For 11 gold-doped crystals, we calculated the maximum gap near the Fermi level, change in volume per atom and distance to the site's neighbours with r2SCAN+rVV10 in the unnamed code, and the results are gathered in the table below.

| crystal | crystal structure | defect | max. gap near the Fermi level (eV) | change in volume (%) | mean distance to neighbours (Å) |
|---|---|---|---|---|---|
| AlAgO2 | P6_3/mmc | Au-doped, cell of 32 atoms | 1.565 | 0.1 | 2.064 |
| BiFeO3 | R3c | Au-doped, cell of 40 atoms | 1.220 | 2.0 | 2.163 |
| ZnS | R3m | Au-doped, cell of 30 atoms | 2.139 | 0.8 | 2.445 |
| CdSiP2 | I-42d | Au-doped, cell of 40 atoms | 1.069 | -0.9 | 2.446 |
| Sb2S3 | Pnma | Au-doped, cell of 40 atoms | 0.565 | 0.2 | 2.513 |
| HfS2 | CdI2 type | Au-doped, cell of 27 atoms | 0.391 | -0.3 | 2.533 |
| InSe | P-6m2 | Au-doped, cell of 32 atoms | 0.320 | -1.1 | 2.567 |
| ZnCu2SiTe4 | I-42m | Au-doped, cell of 32 atoms | 0.409 | 0.2 | 2.697 |
| Pb7Se2S5 | P-1 | Au-doped, cell of 28 atoms | 0.619 | -1.8 | 2.947 |
| Sb2Te3 | R-3m | Au-doped, cell of 35 atoms | 0.491 | -2.4 | 2.951 |
| Ge2Sn4Te3Se3 | Pm | Au-doped, cell of 24 atoms | 0.266 | -2.1 | 2.996 |

Crystals with a larger change in volume per atom mostly have a smaller distance to the site's neighbours, although this is a tendency rather than a strict rule. Not every pair follows this. Although Au-doped ZnCu2SiTe4 has a larger change in volume per atom than Au-doped CdSiP2 (0.2 % against -0.9 %), its distance to the site's neighbours is larger (2.697 Å against 2.446 Å).